Point defects in crystals that contain antimony, calculated change in volume per atom and distance to the site's neighbours

The table lists the change in volume per atom and distance to the site's neighbours of 20 point defects in crystals that contain antimony, calculated with LDA in CP2K 2026.2.

```
crystal,crystal structure,defect,change in volume (%),mean distance to neighbours (Å)
Bi2Sb4Te9,P-1,"I-doped, cell of 30 atoms",0.8,3.2167
SnBiSbTe4,R3m,"Pb-doped, cell of 28 atoms",-0.8,3.1533
GeSnSb2,I-42d,12.5% Bi,0.7,3.1228
SbTe2,CdI2 type,"Pb-doped, cell of 27 atoms",0.3,3.1143
Sb2SeSI2,Pmc2_1,"Bi-doped, cell of 24 atoms",1.9,2.9699
Bi3Sb3Te8Se,Cm,"As-doped, cell of 30 atoms",-1.2,2.9675
Sb2TeSe2,R3m,"Cl-doped, +3% biaxial strain in the (0001) plane, cell of 35 atoms",-0.6,2.9409
Mo3Sb7,Im-3m,7.14% Sn,0.1,2.9324
SnBiSbSe4,R3m,"As-doped, cell of 28 atoms",-1.6,2.9299
Al3GaIn2Sb6,Cm,5.56% Te,1.0,2.8214
GeSb2Te2Se2,R3m,"Al-doped, cell of 28 atoms",-0.6,2.7946
AlSb,Pa-3,"Cd-doped, cell of 32 atoms",0.4,2.7816
GeSb4Te7,P-3m1,"P-doped, cell of 36 atoms",-2.1,2.7815
GeSb2Te4,R3m,"Al-doped, cell of 28 atoms",-0.6,2.7582
BiSb3Te5Se,R3m,"As-doped, cell of 30 atoms",-2.0,2.7417
ScNiSb,half-Heusler,25% Ag,5.3,2.7182
Al5GaSb6,Cm,16.7% Te,1.3,2.7121
BiSbTeSe2,Cm,"P-doped, cell of 30 atoms",-1.5,2.7096
Ga4Sb3P,P-43m,16.7% Te,1.7,2.7048
In4Sb2AsP,Cm,"12.5% Si, +3% biaxial strain in the (001) plane",-1.6,2.5862
```

Distance to the site's neighbours and change in volume per atom appear unrelated in these data.